## Computed energy above the bulk, net spin moment per atom and layer spacing for sheets that contain sulfur

Calculated with rVV10 in the unnamed plane-wave code, the energy above the bulk, net spin moment per atom and layer spacing of 9 sheets that contain sulfur are collected in the table below.

| crystal | form | energy above the bulk (J/m²) | net moment per atom (μB) | layer spacing (Å) |
|---|---|---|---|---|
| VPtSnS6 | 2 layers | 0.4 | 0.11 | 5.5599 |
| VSnS4 | 2 layers | 0.4 | 0.12 | 5.6358 |
| CoC2S2N2 | 2 layers | 0.3 | 0.14 | 5.7328 |
| NiPS4 | 2 layers | 0.4 | 0.16 | 5.9358 |
| PtMoSeS3 | 3 layers | 0.4 | 0.00 | 6.2906 |
| MnPS3 | 2 layers | 0.3 | 1.00 | 6.4853 |
| Fe2P2Se3S3 | 2 layers | 0.4 | 0.76 | 6.5464 |
| CrCoS2Br2 | 2 layers | 0.4 | 0.50 | 7.9030 |
| CrSBr | 2 layers | 0.3 | 1.00 | 7.9734 |

In general, a larger net spin moment per atom goes with a larger layer spacing in this table. The tendency does not hold for VSnS4 and PtMoSeS3. Of the two, VSnS4 has the larger net spin moment per atom (0.12 μB against 0.00 μB), while its layer spacing is smaller: 5.6358 Å against 6.2906 Å.